We start with a table of 9 films with (010) faces that contain selenium. Its columns show the work function and mean nearest-neighbour distance, each calculated with GPAW at the PBEsol level.

| crystal | crystal structure | film | work function (eV) | mean nearest-neighbour distance (Å) |
|---|---|---|---|---|
| Pt3Se4S2(010) | C2/m | 5.6 Å | 5.49 | 2.406 |
| Pt2Se3S(010) | Cm | 7.4 Å | 5.31 | 2.380 |
| Ge3Sn3Se4O8(010) | – | 7 Å, Se at the surface | 4.96 | 2.021 |
| PdSe2(010) | Pa-3 | 9.4 Å | 4.82 | 2.452 |
| Cu2GeSe3(010) | Imm2 | 11.7 Å | 4.77 | 2.340 |
| Pb6SeS5(010) | C2/m | 18.9 Å | 4.22 | 2.835 |
| Rb2Pd3Se4(010) | Fddd | 11.1 Å | 4.19 | 2.645 |
| SnPb5Se6(010) | C2/m | 19.3 Å | 4.18 | 2.925 |
| Al2GaInTe3Se(010) | Immm | 5.8 Å | 4.11 | 2.776 |

- Of the crystals in the table, SnPb5Se6(010) has the largest mean nearest-neighbour distance, at 2.925 Å, and Ge3Sn3Se4O8(010) has the smallest, at 2.021 Å.
- Broadly speaking, where the work function is larger, the mean nearest-neighbour distance is smaller.
- Not every pair follows this. The mean nearest-neighbour distance of Pt3Se4S2(010) (2.406 Å) is larger than that of Ge3Sn3Se4O8(010) (2.021 Å), even though Pt3Se4S2(010) has a larger work function, 5.49 eV against 4.96 eV.